The table lists maximum atomic spin moment, density of states near the Fermi level and defect formation energy for 7 point defects in crystals that contain cobalt. All values were calculated with LDA in the unnamed plane-wave code.

| crystal | crystal structure | defect | max. spin moment of an atom (μB) | DOS within 0.4 eV of the Fermi level (states/eV per atom) | defect formation energy (eV) |
|---|---|---|---|---|---|
| Ti4Co7Ge6 | Im-3m | Co-on-Ti antisite, cell of 34 atoms | 0.84 | 0.70 | 2.387 |
| CoO | R-3m | O vacancy, cell of 27 atoms | 2.14 | 0.88 | 2.727 |
| Fe3CoB2 | Fmm2 | B vacancy, +1.6% biaxial strain in the (010) plane, cell of 23 atoms | 1.85 | 0.94 | 1.864 |
| Fe3CoNiPt | P3m1 | Co-on-Fe antisite (next to 3 Co, 6 Fe, 3 Ni and 2 Pt), cell of 36 atoms | 2.53 | 0.96 | -0.067 |
| Fe2Co3Ni3 | P-4m2 | O interstitial, cell of 33 atoms | 2.53 | 1.03 | -0.339 |
| Co | fcc | H interstitial, cell of 28 atoms | 1.64 | 1.19 | -0.247 |
| MnCoNi3Pt3 | P-4m2 | Pt-on-Ni antisite (next to 2 Co, 2 Mn, 2 Ni and 6 Pt), cell of 32 atoms | 2.84 | 1.34 | 0.087 |

The defect formation energy ranges from -0.339 eV for the O interstitial in Fe2Co3Ni3 to 2.727 eV for the O vacancy in CoO. A tendency is seen: as the defect formation energy rises, the density of states near the Fermi level mostly falls.

Against this trend, the density of states near the Fermi level of the Pt-on-Ni antisite in MnCoNi3Pt3 (1.34 states/eV per atom) is higher than that of the O interstitial in Fe2Co3Ni3 (1.03 states/eV per atom), even though the defect formation energy of the Pt-on-Ni antisite in MnCoNi3Pt3 (0.087 eV) is higher than that of the O interstitial in Fe2Co3Ni3 (-0.339 eV). The mean defect formation energy is -0.106 eV for the 3 crystals that contain nickel and 1.683 eV for all others.